This table gives the formation energy, minimum optical phonon frequency, volume per atom and maximum zone-centre phonon frequency without LO shift of 6 crystals that contain lead. The values come from PET-MAD-S 1.6 calculations run in UPET.

| crystal | formation energy (eV/atom) | min. optical phonon at Γ (cm⁻¹) | volume per atom (Å³) | max. phonon at Γ, no LO shift (cm⁻¹) |
|---|---|---|---|---|
| Cu2GePbSe4 (I-4) | −0.2650 | 24 | 25.4 | 232.00 |
| Si10Ge5Pb (P1) | 0.0809 | 55 | 22.0 | 491.99 |
| SiPbB12 (P4/mmm) | 0.2969 | −228 | 10.2 | 1311.52 |
| PbBPF10 (P-62m) | −2.9009 | −64 | 13.6 | 1085.45 |
| RbPbI3 (Cmcm) | −1.3241 | 21 | 44.4 | 109.19 |
| GePbC14 (Imm2) | 1.2026 | 131 | 8.0 | 1206.71 |

In most cases, the crystal with the higher formation energy has the smaller volume per atom. Some pairs break this pattern. Cu2GePbSe4 and PbBPF10 go against this tendency. Cu2GePbSe4 has the higher formation energy of the two (−0.2650 eV/atom against −2.9009 eV/atom). Yet its volume per atom is larger (25.4 Å³ against 13.6 Å³).

The largest value of the formation energy is 1.2026 eV/atom, for GePbC14. The smallest is −2.9009 eV/atom, for PbBPF10. For the 3 crystals that contain germanium, the formation energy averages 0.3395 eV/atom. For all others it averages −1.3094 eV/atom.

A structure with an imaginary phonon frequency is not stable in that form. In the table, such frequencies appear with a negative sign.